Volume per atom, maximum zone-centre phonon frequency without LO shift and minimum optical phonon frequency across crystals of three elements

The rows hold 8 crystals of three elements. Their volume per atom, maximum zone-centre phonon frequency without LO shift and minimum optical phonon frequency are calculated values, obtained with r2SCAN in the unnamed plane-wave code. Unlike the other values, mean atomic mass is taken directly from the formula.

| crystal | structure | mean atomic mass (u) | volume per atom (Å³) | max. phonon at Γ, no LO shift (cm⁻¹) | min. optical phonon at Γ (cm⁻¹) |
|---|---|---|---|---|---|
| SiGe5N8 | R-3m | 36 | 9.6 | 877 | 156 |
| Ni3SeO6 | R3 | 35 | 9.7 | 623 | 175 |
| CrAg2O4 | Cmcm | 47 | 13.8 | 883 | 32 |
| Al5RhW2 | P4/mmm | 76 | 14.8 | 380 | 88 |
| MgZn5S6 | Pmm2 | 45 | 20.1 | 376 | 56 |
| Al2In3As5 | R3m | 77 | 26.1 | 367 | 35 |
| Zn2HgTe3 | P6_3mc | 119 | 30.8 | 195 | 18 |
| HgPbTe2 | R3m | 166 | 41.4 | 130 | 10 |

At the top for volume per atom stands HgPbTe2, with 41.4 Å³. At the bottom stands SiGe5N8, with 9.6 Å³. Crystals with a larger volume per atom tend to have a lower maximum zone-centre phonon frequency without LO shift. CrAg2O4 breaks the tendency. With 13.8 Å³, its volume per atom is larger than the 9.6 Å³ of SiGe5N8. Its maximum zone-centre phonon frequency without LO shift of 883 cm⁻¹ is higher than the 877 cm⁻¹ of SiGe5N8.